**Calculated densities of states near the Fermi level of crystals of space group P-3m1**

For 13 crystals of space group P-3m1, the table gives the densities of states near the Fermi level. These are calculated values, obtained with LDA in SIESTA 5.4.2. We took the structures as relaxed with PBE and did not relax them again. Note that the mean atomic mass comes from the formula alone, not from the calculations.

| crystal | DOS within 0.2 eV of the Fermi level (states/eV per atom) | mean atomic mass (u) |
|---|---|---|
| Co2Ru3 | 1.58 | 84 |
| Al2CuRu3 | 1.13 | 70 |
| CoAg | 0.65 | 83 |
| Zr2TiSe6 | 0.48 | 78 |
| CoNi2Sn6 | 0.47 | 99 |
| NbAl2Ru3 | 0.46 | 75 |
| TaNb2N3 | 0.46 | 68 |
| NaLiHg2Te2 | 0.42 | 114 |
| Ti3CN2 | 0.39 | 31 |
| CoNi2Ge6 | 0.38 | 68 |
| NaTi2O3 | 0.34 | 28 |
| CoNi2Si6 | 0.20 | 38 |
| Zr2HfC3 | 0.15 | 66 |

The density of states near the Fermi level is highest for Co2Ru3, with 1.58 states/eV per atom, and lowest for Zr2HfC3, with 0.15 states/eV per atom. Crystals with a higher mean atomic mass mostly have a higher density of states near the Fermi level as well, though the trend is not strict.

One exception is NaLiHg2Te2, with a mean atomic mass of 114 u and a density of states near the Fermi level of 0.42 states/eV per atom, compared with Al2CuRu3, with a mean atomic mass of 70 u and a density of states near the Fermi level of 1.13 states/eV per atom. Its mean atomic mass is higher, but its density of states near the Fermi level is lower. The crystals Co2Ru3 and CoAg have nearly the same mean atomic mass, 84 u and 83 u, but clearly different values of density of states near the Fermi level, 1.58 states/eV per atom and 0.65 states/eV per atom. Taking only the 3 crystals that contain ruthenium, the mean density of states near the Fermi level is 1.06 states/eV per atom. The remaining crystals average 0.39 states/eV per atom. Along CoNi2Si6 0.20 states/eV per atom, CoNi2Ge6 0.38 states/eV per atom, CoNi2Sn6 0.47 states/eV per atom, where one element moves down its group and the rest stays the same, the density of states near the Fermi level goes up at every step.